Density of states near the Fermi level and density of crystals that contain carbon

The table below lists the density of states near the Fermi level and density of 9 crystals that contain carbon. All values were calculated with LAK using VASP.

| crystal | structure | DOS within 0.2 eV of the Fermi level (states/eV per atom) | density (g/cm³) |
|---|---|---|---|
| HfTaSiC | R3m | 0.6 | 11.092 |
| W2C | P-31m | 0.6 | 16.623 |
| Zr2Ge2SnC | I-4m2 | 0.4 | 5.118 |
| TiNbC2 | R-3m | 0.3 | 6.191 |
| HfTaCN | R3m | 0.3 | 13.734 |
| Ge2Pb3C | P3m1 | 0.2 | 7.241 |
| Hf2InC | P6_3/mmc | 0.2 | 11.094 |
| MoC | WC type | 0.2 | 8.464 |
| Ta5Al2C3 | R-3m | 0.2 | 11.850 |

If we compare the density with the density of states near the Fermi level, no clear pattern appears in this set of crystals. The density of W2C, 16.623 g/cm³, is the highest in the table, while that of Zr2Ge2SnC, 5.118 g/cm³, is the lowest. HfTaSiC and Hf2InC have nearly the same density (11.092 g/cm³ and 11.094 g/cm³), but clearly different densities of states near the Fermi level: 0.6 states/eV per atom and 0.2 states/eV per atom.